**Calculated band gap, ionisation energy and electron affinity of films with (110) faces**

For 12 films with (110) faces, the table gives the band gap, ionisation energy and electron affinity as calculated with PBEsol+D3(BJ) in GPAW. The structures entering these calculations are those obtained earlier by relaxation with PBEsol.

```
crystal        crystal structure                     film  band gap (eV)  ionisation energy (eV)  electron affinity (eV)
Na4H3F(110)               P4/mmm                   11.8 Å            3.5                   4.264                     0.8
AlAs(110)                      –  14 Å, As at the surface            0.7                   5.355                     4.6
MgSiAs2(110)               I-42d                   10.5 Å            0.9                   5.178                     4.3
CaGeN2(110)                I-42d                    3.8 Å            1.7                   4.404                     2.7
AlN(110)             zinc blende                   10.8 Å            2.6                   5.644                     3.1
GaN(110)             zinc blende                    7.9 Å            1.6                   5.827                     4.2
InAs(110)            zinc blende                    8.6 Å            0.9                   4.858                     3.9
Cd2As2O7(110)                  –   11 Å, O at the surface            1.9                   7.151                     5.3
AlAgS2(110)                I-42d                    8.0 Å            2.0                   6.045                     4.0
SiO2(110)                 C222_1                   13.0 Å            2.1                   6.618                     4.5
LiInSe2(110)               I-42d                    8.4 Å            1.9                   5.847                     4.0
Be3Te2O(110)                   –   12 Å, O at the surface            0.7                   4.224                     3.5
```

As a tendency, the electron affinity is larger in those crystals whose ionisation energy is higher. AlAgS2(110) and AlAs(110) depart from this pattern. The ionisation energy is higher for AlAgS2(110) (6.045 eV) than for AlAs(110) (5.355 eV), yet the electron affinity of AlAgS2(110), at 4.0 eV, is smaller than the 4.6 eV found for AlAs(110).